**Formation energy and shear modulus of crystals that contain tantalum: calculated values**

Scope: 7 crystals that contain tantalum. Quantities: formation energy and shear modulus. Method: PBEsol, run in GPAW.

| crystal | formation energy (eV/atom) | shear modulus (GPa) |
|---|---|---|
| TaCu3As2I2 (Cmm2) | -0.0818 | 19.4 |
| TaMo2 (P-3m1) | -0.1112 | 107.3 |
| TaC (rock salt) | -0.6710 | 227.1 |
| TaNbN2 (Pmm2) | -1.3503 | 244.6 |
| TaWSi2Ge2 (P4/mmm) | -0.3152 | 156.0 |
| TaNiSi (half-Heusler) | -0.3786 | 79.5 |
| Ta2RuW (P4/mmm) | -0.2655 | 108.5 |

Sorting by formation energy shows a tendency: a higher formation energy is usually paired with a lower shear modulus. Ta2RuW departs from the tendency relative to TaNiSi: a higher formation energy (-0.2655 eV/atom against -0.3786 eV/atom) with a higher shear modulus (108.5 GPa against 79.5 GPa). The formation energy ranges from -1.3503 eV/atom for TaNbN2 to -0.0818 eV/atom for TaCu3As2I2.